For 9 crystals of space group R3, the table shows the effective hole mass, effective electron mass, density and band gap. These were obtained from PBE calculations in VASP.

```
crystal     hole mass (mₑ)  electron mass (mₑ)  density (g/cm³)  band gap (eV)
AlGa2As3             0.114                0.04            4.570            0.5
Ga5InN6              0.364                0.12            6.100            1.2
LuGaIn2O6            2.563                0.24            7.567            2.0
Ag5AuCl6             1.042                0.29            4.809            1.0
Al3GaO6              1.814                0.37            4.513            4.5
Ag6BiSbSe6           0.474                0.38            6.675            0.7
HfTiCd2O6            1.504                0.43            7.026            2.2
KLiNbBiO6            2.431                0.47            5.447            0.8
In3BiO6              2.575                0.89            7.631            1.7
```

As a tendency, the effective hole mass is larger in crystals whose effective electron mass is larger. This does not hold for every pair. The tendency fails for Ag6BiSbSe6 and LuGaIn2O6. Of the two, Ag6BiSbSe6 has the larger effective electron mass, with 0.38 mₑ against 0.24 mₑ. But the effective hole mass of Ag6BiSbSe6 is smaller: 0.474 mₑ against 2.563 mₑ.

With PBE, band gaps usually come out smaller than in measurement.